**Computed density, band gap and formation energy of crystals of space group P-43m**

Below you find the density, band gap and formation energy for 10 crystals of space group P-43m. The numbers are calculated values. We used PBEsol in SIESTA 5.4.2. The mean atomic mass is not a calculated result. It follows from the formula.

\begin{tabular}{lrrrr}
\hline
crystal & density (g/cm³) & band gap (eV) & formation energy (eV/atom) & mean atomic mass (u) \\
\hline
In7Au4Sn & 10.0 & 0.0 & -0.1950 & 142.5 \\
NaLi4Ag3S4 & 3.9 & 1.1 & -0.8702 & 41.9 \\
Al4Sb3N & 4.4 & 0.0 & -0.1679 & 60.9 \\
Zr4Co4BiSb3 & 8.8 & 1.1 & -0.6715 & 97.9 \\
Cd4Se3S & 5.4 & 0.7 & -0.5725 & 89.8 \\
In4Sb3N & 5.9 & 0.0 & 0.0876 & 104.8 \\
Ga4Sb3As & 5.4 & 0.0 & -0.1539 & 89.9 \\
In4Sb3P & 5.5 & 0.0 & -0.0822 & 106.9 \\
TaCu3Se4 & 6.7 & 0.3 & -0.1666 & 85.9 \\
Ga4Sb3N & 5.8 & 0.0 & -0.0002 & 82.3 \\
\hline
\end{tabular}

The density spans a range from 3.9 g/cm³ for NaLi4Ag3S4 to 10.0 g/cm³ for In7Au4Sn. Crystals with a higher mean atomic mass tend to have a higher density as well. Take In4Sb3P and TaCu3Se4. The mean atomic mass of In4Sb3P is higher, 106.9 u against 85.9 u. But its density is lower, 5.5 g/cm³ against 6.7 g/cm³. Heavier atoms do not always mean a denser crystal. In In4Sb3P, the volume per atom is 32.479 Å³, compared with 21.389 Å³ in TaCu3Se4. That larger volume is why In4Sb3P ends up less dense than TaCu3Se4, despite its heavier atoms.